Results for crystals that contain niobium: volume per atom and density

For 12 crystals that contain niobium, the volume per atom and density were calculated with r2SCAN using the unnamed plane-wave code, and the table gives the results. The mean atomic mass comes from the chemical formula, not from the calculations.

```
crystal            mean atomic mass (u)  volume per atom (Å³)  density (g/cm³)
NaNbO3 (P4mm)                        33                 12.47            4.364
Nb2Si3C5 (Imm2)                      33                 11.88            4.614
YScNb2O8 (P2)                        37                 12.03            5.151
Nb2CN (P-6m2)                        53                 10.93            8.047
HfTiNb2Si8 (Cm)                      53                 15.06            5.850
NbN (P-62m)                          53                 11.46            7.744
NbN (zinc blende)                    53                 13.40            6.624
ZrNb2RuN4 (P-6m2)                    54                 10.84            8.311
Nb2NiSi2 (Immm)                      60                 14.13            7.066
Nb3Si (P4_2/n)                       77                 17.02            7.485
Nb4W3 (R-3m)                        132                 17.57           12.460
Nb2W3 (R-3m)                        147                 16.64           14.715
```

In most pairs, the crystal with the higher mean atomic mass also has the higher density. The tendency fails for Nb2NiSi2 and Nb2CN. Although Nb2NiSi2 has the higher mean atomic mass, 60 u against 53 u, its density of 7.066 g/cm³ is lower than the 8.047 g/cm³ of Nb2CN. Volume per atom explains why Nb2NiSi2 is less dense than Nb2CN. It is 14.13 Å³ for Nb2NiSi2 and 10.93 Å³ for Nb2CN. With density defined as mean atomic mass over volume per atom, this outweighs the heavier atoms of Nb2NiSi2.